### Calculated volume per atom and formation energy of crystals of space group Cm

Here we compare 10 crystals of space group Cm in terms of their volume per atom and formation energy. The values were computed with PBE, using the unnamed code. The mean atomic mass is not a result of the calculations. It follows directly from the chemical formula.

\begin{tabular}{lrrr}
\hline
crystal & volume per atom (Å³) & formation energy (eV/atom) & mean atomic mass (u) \\
\hline
Si5GePb2 & 25.38 & 0.299 & 78.43 \\
Ga4SbAs2P & 24.46 & -0.287 & 72.68 \\
Si8Ge3Sn & 22.29 & 0.063 & 46.77 \\
Sc2Nb2AgAu & 19.30 & -0.109 & 96.76 \\
Ga3InAsPN2 & 17.53 & -0.135 & 57.24 \\
Ti3WSi8 & 14.27 & -0.404 & 46.01 \\
Co5Pt3Si8 & 13.11 & -0.605 & 69.04 \\
Nb3Co3Ni5 & 12.52 & -0.197 & 68.09 \\
NaMn2HO5 & 11.58 & -1.485 & 23.76 \\
HfTa2Nb3N6 & 11.01 & -1.074 & 75.26 \\
\hline
\end{tabular}

The formation energy spans a range from -1.485 eV/atom for NaMn2HO5 to 0.299 eV/atom for Si5GePb2. There is a general tendency for the formation energy to be higher where the volume per atom is larger. One exception is Ga4SbAs2P: its volume per atom of 24.46 Å³ is larger than that of Sc2Nb2AgAu (19.30 Å³), but its formation energy, -0.287 eV/atom, is lower than the -0.109 eV/atom of Sc2Nb2AgAu.

Volumes from PBE tend to be slightly larger than measured values, so the densities come out slightly too low.